## Computed band gaps for crystals that contain fluorine

What follows are the calculated band gaps of 10 crystals that contain fluorine. The method was PBE, and the program was VASP. Unlike the other columns, the mean atomic mass is not a calculated value. It is read off the formula.

| crystal | structure | mean atomic mass (u) | band gap (eV) |
|---|---|---|---|
| MgCrF4 | Cmmm | 25.4 | 0.00 |
| K2TlRuF6 | Fm-3m | 49.8 | 0.00 |
| LiInF2 | P4/mmm | 39.9 | 0.77 |
| BaCa2F6 | Immm | 36.8 | 6.71 |
| MnInF4 | P-43m | 41.0 | 0.00 |
| CaZnF4 | I4_1/amd | 30.2 | 4.41 |
| SrF2 | Pmc2_1 | 41.9 | 5.98 |
| MnZnF4 | Cmmm | 32.7 | 1.22 |
| ScCuF4 | R-3m | 30.7 | 0.69 |
| Cu2AsF | P-4m2 | 55.3 | 0.00 |

The band gap and the mean atomic mass do not follow each other in any obvious way.

Measured band gaps are usually larger than those that PBE predicts.